**Crystals of space group P3m1: mean nearest-neighbour distance and density**

Here we consider 14 crystals of space group P3m1 and report their mean nearest-neighbour distance and density, which were calculated at the PET-OMat-S level with UPET 0.3.1. The mean atomic mass simply reflects the formula of each crystal and is not a calculated result.

```
crystal      mean nearest-neighbour distance (Å)  mean atomic mass (u)  density (g/cm³)
InAgAuPd                                  2.8047                   132             11.7
Al3InB2N6                                 1.7539                    25              4.2
HfSiGe2                                   2.4800                    88              5.8
Si14GeC                                   2.2814                    30              2.6
CoNi3SiGe                                 2.3442                    56              8.2
Si7Ge4PbC4                                2.1236                    46              4.8
Zn2SeS                                    2.3929                    60              4.6
MgCd2SnS4                                 2.5647                    62              3.8
GeC5                                      1.5993                    22              4.8
MgSnPbS3                                  2.8008                    74              5.3
Si7SnC8                                   1.9060                    26              3.8
CoPd3Te2SeS                               2.6135                    93              8.2
Co3Ni4Cu3                                 2.4688                    60              9.0
TaMoN                                     2.1510                    97             12.4
```

In terms of mean nearest-neighbour distance, the table spans from GeC5, at 1.5993 Å, up to InAgAuPd, at 2.8047 Å. In most cases, a crystal with a higher mean atomic mass than another also has a larger mean nearest-neighbour distance. Not every pair follows this pattern. Although TaMoN has a higher mean atomic mass than MgCd2SnS4, 97 u versus 62 u, its mean nearest-neighbour distance of 2.1510 Å is smaller than that of MgCd2SnS4, which is 2.5647 Å.